## Computed minimum direct gap and volume per atom for a set of crystals of two elements

Here we compare 14 crystals of two elements in terms of their minimum direct gap and volume per atom. The values were computed with MS1, using VASP.

<table>
<tr><th>crystal</th><th>structure</th><th>minimum direct gap (eV)</th><th>volume per atom (Å³)</th></tr>
<tr><td>GeO2</td><td>Pa-3</td><td>1.55</td><td>8.705</td></tr>
<tr><td>GeO2</td><td>rutile</td><td>2.17</td><td>9.374</td></tr>
<tr><td>AlN</td><td>wurtzite</td><td>4.81</td><td>10.450</td></tr>
<tr><td>LiN3</td><td>R-3m</td><td>4.60</td><td>11.095</td></tr>
<tr><td>ZrO2</td><td>P4_2/nmc</td><td>4.67</td><td>11.455</td></tr>
<tr><td>In2O3</td><td>C2/m</td><td>1.32</td><td>13.446</td></tr>
<tr><td>Al2Ru</td><td>Fddd</td><td>1.26</td><td>13.814</td></tr>
<tr><td>Ga2Ru</td><td>Fddd</td><td>1.17</td><td>13.860</td></tr>
<tr><td>La2O3</td><td>P-3m1</td><td>4.37</td><td>16.425</td></tr>
<tr><td>MgS</td><td>rock salt</td><td>4.83</td><td>17.628</td></tr>
<tr><td>Si9Ge</td><td>I-4</td><td>1.77</td><td>20.437</td></tr>
<tr><td>SiGe</td><td>P-6m2</td><td>0.73</td><td>21.370</td></tr>
<tr><td>MgS</td><td>wurtzite</td><td>4.43</td><td>22.792</td></tr>
<tr><td>MgS</td><td>zinc blende</td><td>4.41</td><td>22.802</td></tr>
</table>

The volume per atom spans a range from 8.705 Å³ for GeO2 (Pa-3) to 22.802 Å³ for MgS (zinc blende). The volume per atom does not follow the minimum direct gap in any recognisable way across this set.

If we separate out the 3 crystals that contain sulfur, their mean volume per atom comes to 21.074 Å³, while the rest average 13.676 Å³. La2O3 and MgS (zinc blende) have almost equal minimum direct gap, 4.37 eV and 4.41 eV, yet their volume per atom is quite different: 16.425 Å³ for the first and 22.802 Å³ for the second.